## Computed outward shift of the neighbours, defect formation energy and maximum shift of a host atom of arsenic vacancies

This table holds the outward shift of the neighbours, defect formation energy and maximum shift of a host atom that I calculated for 20 arsenic vacancies. The calculations were done with SevenNet-l3i5 in SevenNet.

| crystal | crystal structure | defect | mean outward shift of neighbours (Å) | defect formation energy (eV) | max. shift of a host atom (Å) |
|---|---|---|---|---|---|
| In2AsP | P-4m2 | As vacancy, cell of 31 atoms | -0.50 | 2.1 | 0.53 |
| Ga8In2Sb5As5 | Cm | As vacancy (site 5 of 5), cell of 39 atoms | -0.43 | 1.7 | 1.30 |
| Al7As6P | R3m | As vacancy (site 6 of 6), cell of 41 atoms | -0.38 | 3.5 | 0.52 |
| AlAs | zinc blende | As vacancy, cell of 53 atoms | -0.37 | 3.6 | 0.37 |
| Al2Ga3In2As7 | Cm | As vacancy (next to 2 Ga and 2 In), cell of 27 atoms | -0.29 | 2.0 | 0.65 |
| Al2Ga2SbAs3 | Amm2 | As vacancy (site 2 of 2), cell of 47 atoms | -0.18 | 3.0 | 0.60 |
| AlGa2AsP2 | P3m1 | As vacancy, cell of 23 atoms | -0.17 | 3.4 | 0.20 |
| MnPdAs | P-62m | As vacancy (next to 3 Mn and 6 Pd), cell of 26 atoms | -0.11 | 0.0 | 0.13 |
| Al2Ga5As5P2 | R3m | As vacancy (site 4 of 5), cell of 41 atoms | -0.10 | 2.6 | 0.14 |
| Ga5As4P | R3m | As vacancy (site 4 of 4), cell of 29 atoms | -0.10 | 2.6 | 0.11 |
| In3Sb2As | I-4m2 | As vacancy, cell of 29 atoms | -0.10 | 1.9 | 0.19 |
| ZrAs | P6_3/mmc | As vacancy (site 1 of 2), cell of 31 atoms | -0.09 | 0.6 | 0.11 |
| Na3Sc3Ag6As4P2 | P321 | As vacancy (next to 6 Ag and 3 Na), cell of 35 atoms | -0.09 | 1.3 | 0.21 |
| Ga4InAs5 | R3m | As vacancy (site 3 of 5), cell of 29 atoms | 0.00 | 2.7 | 0.03 |
| CdSnAs2 | P-4m2 | As vacancy, cell of 31 atoms | 0.02 | 1.1 | 0.34 |
| Ga3AlAs4 | P3m1 | As vacancy (site 4 of 4), cell of 31 atoms | 0.04 | 2.6 | 0.06 |
| LaOs4As12 | Im-3 | As vacancy, cell of 33 atoms | 0.06 | 2.4 | 0.23 |
| Hf2AsP | P6_3/mmc | As vacancy, cell of 31 atoms | 0.06 | 3.4 | 0.06 |
| CoAs2 | P2_1/c | As vacancy (site 2 of 2), cell of 35 atoms | 0.11 | 1.7 | 0.17 |
| Zr2As3Se | P4mm | As vacancy (5-fold site), cell of 23 atoms | 0.11 | 2.0 | 0.12 |

The largest maximum shift of a host atom in the table belongs to the As vacancy in Ga8In2Sb5As5 (1.30 Å), the smallest to the As vacancy in Ga4InAs5 (0.03 Å). As a rule, the outward shift of the neighbours is smaller where the maximum shift of a host atom is larger, though not in every case. The As vacancy in LaOs4As12 and the As vacancy in Ga5As4P are an exception. The As vacancy in LaOs4As12 has the larger maximum shift of a host atom (0.23 Å against 0.11 Å). Yet its outward shift of the neighbours is larger, at 0.06 Å against -0.10 Å. All defects are taken as neutral. Their energies refer to atoms exchanged with the pure elements.